### Results for crystals of space group P2/m that contain carbon: lattice parameter b and shear modulus

For 14 crystals of space group P2/m that contain carbon, the lattice parameter b and shear modulus were calculated with PET-MAD-S 1.6 using UPET 0.3.1, and the results are gathered in the following table.

<table>
<tr><th>crystal</th><th>b (Å)</th><th>shear modulus (GPa)</th></tr>
<tr><td>TiTa2NbC4</td><td>3.134</td><td>163.9</td></tr>
<tr><td>Ta5NbV2C8</td><td>3.114</td><td>160.4</td></tr>
<tr><td>HfTaC2</td><td>3.212</td><td>154.7</td></tr>
<tr><td>Zr3Hf3CN5</td><td>3.236</td><td>141.1</td></tr>
<tr><td>TaNbC2</td><td>3.164</td><td>131.3</td></tr>
<tr><td>V6CN5</td><td>2.901</td><td>123.7</td></tr>
<tr><td>Ti8CN3</td><td>3.043</td><td>120.5</td></tr>
<tr><td>Hf3Nb3CN5</td><td>3.169</td><td>111.8</td></tr>
<tr><td>Nb6CN5</td><td>3.120</td><td>95.5</td></tr>
<tr><td>Ta2WMoCN</td><td>3.034</td><td>93.8</td></tr>
<tr><td>Hf3Mo3CN5</td><td>3.109</td><td>84.2</td></tr>
<tr><td>Ta2Mo2CN</td><td>3.033</td><td>82.7</td></tr>
<tr><td>AlAgB4C4</td><td>2.753</td><td>76.5</td></tr>
<tr><td>InAgB4C4</td><td>2.761</td><td>58.9</td></tr>
</table>

Looking across the table, the lattice parameter b is mostly larger where the shear modulus is higher, even if this does not hold for every pair of crystals. The comparison between Ta5NbV2C8 and Hf3Nb3CN5 does not fit this picture. The shear modulus of Ta5NbV2C8 is 160.4 GPa, higher than the 111.8 GPa of Hf3Nb3CN5, but the lattice parameter b of Ta5NbV2C8 is smaller, at 3.114 Å compared with 3.169 Å. The mean lattice parameter b is 3.182 Å among the 4 crystals that contain hafnium and 3.006 Å among those that do not.